## Band gap, mean nearest-neighbour distance and density for a set of crystals that contain germanium

For 16 crystals that contain germanium, the band gap, mean nearest-neighbour distance and density were calculated with r2SCAN+rVV10. The calculations were run in the unnamed plane-wave code, and the results are collected in the table below. The mean atomic mass is not a calculated result. It follows directly from the chemical formula.

| crystal | structure | band gap (eV) | mean nearest-neighbour distance (Å) | mean atomic mass (u) | density (g/cm³) |
|---|---|---|---|---|---|
| SiGeP2 | P3m1 | 1.27 | 2.2920 | 40.67 | 2.9 |
| HfGeO4 | P6_3mc | 5.06 | 1.7632 | 52.52 | 3.5 |
| SiGe | P3m1 | 0.62 | 2.3830 | 50.36 | 3.9 |
| GeS | rock salt | 0.00 | 2.6854 | 52.34 | 4.5 |
| SiGeSn | C2/m | 0.18 | 2.4643 | 73.14 | 4.8 |
| Ge7Sn | P3m1 | 0.00 | 2.4749 | 78.39 | 5.4 |
| Co3Si4Ge | R3 | 0.00 | 2.3452 | 45.22 | 6.3 |
| Ga2Ge2Te5 | P-3m1 | 0.00 | 2.8119 | 102.52 | 6.3 |
| GeSn2N4 | I-42d | 1.02 | 1.9082 | 52.30 | 6.6 |
| HfTiGe2O8 | Immm | 2.02 | 1.9170 | 41.63 | 6.7 |
| GePbSe2 | P2_1/m | 0.31 | 2.7844 | 109.44 | 6.9 |
| Ni4SiGe3 | Cm | 0.00 | 2.3743 | 60.09 | 7.8 |
| Au2Ge2Te5 | P-3m1 | 0.00 | 2.8819 | 130.80 | 8.6 |
| NiPdGe2 | Pmc2_1 | 0.00 | 2.3894 | 77.59 | 8.9 |
| PbGeO3 | Cmcm | 1.73 | 2.0318 | 65.57 | 9.0 |
| NiPtSiGe | Pmn2_1 | 0.00 | 2.3635 | 88.62 | 10.4 |

The mean nearest-neighbour distance ranges from 1.7632 Å for HfGeO4 to 2.8819 Å for Au2Ge2Te5. Where the band gap is larger, the mean nearest-neighbour distance is mostly smaller. GePbSe2 and Co3Si4Ge run against this tendency. GePbSe2 has the larger band gap (0.31 eV against 0.00 eV), yet its mean nearest-neighbour distance is larger (2.7844 Å against 2.3452 Å).